Table of elastic constant C44, Young's modulus and mean nearest-neighbour distance for crystals of three elements

This table holds the elastic constant C44, Young's modulus and mean nearest-neighbour distance that I calculated for 10 crystals of three elements. The calculations were done with PET-OMat-S in UPET.

| crystal | C44 (GPa) | Young's modulus (GPa) | mean nearest-neighbour distance (Å) |
|---|---|---|---|
| VInO3 (R-3) | 8 | 26 | 1.793 |
| LiInSe2 (I-42d) | 20 | 35 | 2.587 |
| Be2Cd5S7 (R3m) | 19 | 47 | 2.368 |
| ZrSn3S8 (R-3m) | 19 | 57 | 2.599 |
| Zn2AuRe (P4/mmm) | 38 | 86 | 2.725 |
| Hf2SiC (R-3m) | 67 | 178 | 2.414 |
| Ta3NbAl8 (P3m1) | 70 | 194 | 2.669 |
| MoSiGe (P4/nmm) | 140 | 314 | 2.615 |
| Zr2Nb3N5 (P-6m2) | 145 | 417 | 2.258 |
| TiNbN2 (P-6m2) | 155 | 458 | 2.189 |

The highest Young's modulus in the table belongs to TiNbN2 (458 GPa), the lowest to VInO3 (26 GPa). Sorting by Young's modulus shows a tendency: the crystals with a higher Young's modulus mostly have a higher elastic constant C44. This does not hold for ZrSn3S8 and LiInSe2. Although ZrSn3S8 has the higher Young's modulus (57 GPa against 35 GPa), its elastic constant C44 of 19 GPa is lower than that of LiInSe2, 20 GPa. The mean Young's modulus is 356 GPa for the 3 crystals that contain niobium and 106 GPa for those that do not.